Point defects in crystals that contain germanium: calculated distance to the site's neighbours, substitution energy and change in volume per atom

Listed below are 16 point defects in crystals that contain germanium together with their distance to the site's neighbours, substitution energy and change in volume per atom, as calculated with PET-OMat-S using UPET.

| crystal | crystal structure | defect | mean distance to neighbours (Å) | substitution energy (eV) | change in volume (%) |
|---|---|---|---|---|---|
| Mg2SiGeO6 | R3 | Sn-doped, cell of 40 atoms | 2.3721 | 5.768 | 4.702 |
| Si6GeC5 | Cm | As-doped, cell of 36 atoms | 1.9816 | 1.281 | 4.379 |
| Ge3N4 | P6_3/m | S-doped, cell of 28 atoms | 2.2646 | 1.670 | 4.359 |
| Ni2Pt2SiGe3 | Pm | Pb-doped, cell of 32 atoms | 2.8591 | 3.763 | 3.739 |
| GePbB2O6 | R-3 | Zn-doped, cell of 40 atoms | 1.9521 | 4.786 | 2.519 |
| Si3Ge4Sn | Amm2 | Bi-doped, cell of 32 atoms | 2.7482 | 1.284 | 2.393 |
| Ti4Co7Ge6 | Im-3m | Sn-doped, cell of 34 atoms | 2.5342 | 1.022 | 1.621 |
| SiGe3Sn2N8 | Pm | Bi-doped, cell of 28 atoms | 2.1575 | 3.067 | 1.571 |
| Ti2GeC | P6_3/mmc | Sc-doped, cell of 32 atoms | 2.2398 | 0.391 | 1.399 |
| FeGe | P2_13 | Ru-doped, cell of 32 atoms | 2.7109 | -0.202 | 1.153 |
| PdPtSiGe | Pm | Au-doped, cell of 32 atoms | 2.7756 | 1.467 | 0.872 |
| SiGe4 | R-3m | As-doped, cell of 30 atoms | 2.5294 | 0.209 | 0.476 |
| Ge9Sn | R3m | P-doped, cell of 30 atoms | 2.4749 | 0.273 | -0.311 |
| MgGeN2 | P3m1 | Si-doped, cell of 36 atoms | 1.6667 | -1.840 | -1.172 |
| GeSn | zinc blende | Ga-doped, cell of 32 atoms | 2.5136 | -0.036 | -1.536 |
| Si4Ge5Pb | I-4m2 | C-doped, cell of 50 atoms | 2.0063 | 1.450 | -2.847 |

Crystals with a larger change in volume per atom tend to have a higher substitution energy as well. One counterexample is Ru-doped FeGe, whose change in volume per atom of 1.153 % is larger than that of C-doped Si4Ge5Pb (-2.847 %). Its substitution energy of -0.202 eV is nevertheless lower than the 1.450 eV found for C-doped Si4Ge5Pb. The highest substitution energy in the table belongs to Sn-doped Mg2SiGeO6 (5.768 eV), the lowest to Si-doped MgGeN2 (-1.840 eV). The defect energies are for neutral defects, with atoms exchanged against the pure elements.